For 16 crystals of space group I4mm, the density, mean nearest-neighbour distance, formation energy and shear modulus were calculated with PET-MAD-S 1.6 using UPET. The results are given in the table below.

```
crystal,density (g/cm³),mean nearest-neighbour distance (Å),formation energy (eV/atom),shear modulus (GPa)
Cs4Ca4SbAs2P,3.61,3.2345,-1.032,11.87
KNa3Ga6,3.61,2.7810,-0.174,14.87
Mg5TeSe2S2,3.76,2.6017,-1.417,37.69
Cs2PtCl5F,4.11,2.5277,-1.669,7.36
Cs2AgBiI5Br,5.02,3.1827,-1.203,8.14
ScAlGaN3,5.23,2.0194,-1.233,161.00
In4BiP3,6.19,2.7157,0.071,13.73
Cd5TeSe2S2,6.54,2.7079,-0.615,26.32
ZrHf2TiCu4Si8,6.84,2.5078,-0.475,87.85
Zr3HfIn4N8,8.56,2.2827,-0.895,121.35
Ti3Cu4W,8.65,2.5823,-0.037,54.63
HfNbVN3,9.50,2.1067,-1.429,118.58
ZrHfNbN3,9.66,2.2140,-1.698,115.26
Zr3Hf3TiN7,9.75,2.2235,-1.927,132.45
TaNbWC3,12.51,2.1834,-0.400,128.45
TiCu4W3,12.64,2.5879,0.216,63.70
```

When the crystals were compared pairwise, the one with the larger mean nearest-neighbour distance usually had the lower shear modulus. For KNa3Ga6 and Cs2PtCl5F, the relation was reversed: KNa3Ga6 had the larger mean nearest-neighbour distance (2.7810 Å, compared with 2.5277 Å), yet its shear modulus (14.87 GPa) was higher than that of Cs2PtCl5F (7.36 GPa). Zr3Hf3TiN7 and HfNbVN3 were also an exception: Zr3Hf3TiN7 had the larger mean nearest-neighbour distance (2.2235 Å against 2.1067 Å), yet its shear modulus was higher than that of HfNbVN3 (132.45 GPa against 118.58 GPa). A mean shear modulus of 129.73 GPa was found for the 5 crystals that contain nitrogen, against 41.33 GPa for the others. With 2.5277 Å and 2.5078 Å, Cs2PtCl5F and ZrHf2TiCu4Si8 hardly differed in mean nearest-neighbour distance. Their shear modulus, however, was 7.36 GPa and 87.85 GPa. The calculations say nothing about whether each of these crystals can be prepared. Some have only been proposed in theory.